In this section we turn to 12 crystals that contain carbon, whose maximum zone-centre phonon frequency without LO shift and effective hole mass were calculated with HSE06+D3 using VASP and are set out in the table below. Unlike the other columns, the mean atomic mass requires no calculation of this kind, since it is fixed by the formula alone.

```
crystal           max. phonon at Γ, no LO shift (cm⁻¹)  hole mass (mₑ)  mean atomic mass (u)
H4CN2O (P-42_1m)                               3640.40            4.71                   7.5
Te2C (Pnma)                                    1137.94            0.74                  89.1
Te2C (P4_2/mnm)                                1137.80            0.66                  89.1
CO2 (Pbcn)                                     2461.00            3.47                  14.7
H2SeC4N (P2_1/c)                               3224.33            3.08                  17.9
AgCN (P6mm)                                    2345.94            1.30                  44.6
CO2 (Cmce)                                     2452.30            2.99                  14.7
AuCN (P6mm)                                    2362.26            1.64                  74.3
CSO (R3m)                                      2102.52            4.12                  20.0
SeCO (R3m)                                     2067.10            2.76                  35.7
CO2 (Pnma)                                     2479.09            3.95                  14.7
CuCN (P6mm)                                    2339.57            2.02                  29.9
```

The maximum zone-centre phonon frequencies without LO shift range from 1137.80 cm⁻¹ for Te2C (P4_2/mnm) up to 3640.40 cm⁻¹ for H4CN2O. Comparing the mean atomic mass with the maximum zone-centre phonon frequency without LO shift, one finds that a higher mean atomic mass goes with a lower maximum zone-centre phonon frequency without LO shift in most of the table. Compare AuCN and CSO. Although the mean atomic mass of AuCN is higher (74.3 u against 20.0 u), its maximum zone-centre phonon frequency without LO shift (2362.26 cm⁻¹) is higher than the 2102.52 cm⁻¹ of CSO. Averaged over the 5 crystals that contain nitrogen, the maximum zone-centre phonon frequency without LO shift comes to 2782.50 cm⁻¹, compared with 1976.82 cm⁻¹ for the remainder. The series CuCN 2339.57 cm⁻¹, AgCN 2345.94 cm⁻¹, AuCN 2362.26 cm⁻¹ differs only in one element, taken from successively lower rows of the same group, and the maximum zone-centre phonon frequency without LO shift grows at every step.